### Crystals that contain indium: effective hole mass and effective electron mass

The table below lists effective hole mass and effective electron mass for 14 crystals that contain indium, calculated with LDA in SIESTA 5.4.2. The crystal structures had been relaxed beforehand with a different method, PBE+D3(BJ). The mean atomic mass in the table is not a result of the calculations. It follows directly from the chemical formula.

| crystal | structure | hole mass (mₑ) | electron mass (mₑ) | mean atomic mass (u) |
|---|---|---|---|---|
| Ga7InS8 | P3m1 | 0.35 | 0.2 | 53.71 |
| Ga3InS4 | P3m1 | 0.32 | 0.2 | 56.53 |
| GaInS2 | R3m | 0.26 | 0.1 | 62.17 |
| GaInSeS | R3m | 0.19 | 0.1 | 73.89 |
| GaIn3Se2S2 | P3m1 | 0.17 | 0.1 | 79.53 |
| GaIn3Se2S2 | R3m | 0.16 | 0.1 | 79.53 |
| Ga2In2Se3S | P3m1 | 0.14 | 0.1 | 79.76 |
| Ga2In2Se3S | Cm | 0.14 | 0.1 | 79.76 |
| Ga3InSe4 | P3m1 | 0.13 | 0.1 | 79.98 |
| GaInSe2 | Pm | 0.10 | 0.1 | 85.62 |
| In4TeSeS2 | Cm | 0.13 | 0.1 | 91.25 |
| InSe | C2/m | 0.22 | 0.2 | 96.90 |
| Ga5InTe5Se | Cm | 0.29 | 0.1 | 98.37 |
| InBi3Se3S3 | R3m | 0.62 | 0.2 | 107.49 |

Of all entries, InBi3Se3S3 has the largest effective hole mass (0.62 mₑ) and GaInSe2 the smallest (0.10 mₑ). A larger effective hole mass mostly goes together with a larger effective electron mass in this table. Against the tendency, Ga5InTe5Se shows a larger effective hole mass than InSe (0.29 mₑ against 0.22 mₑ) together with a smaller effective electron mass (0.1 mₑ against 0.2 mₑ).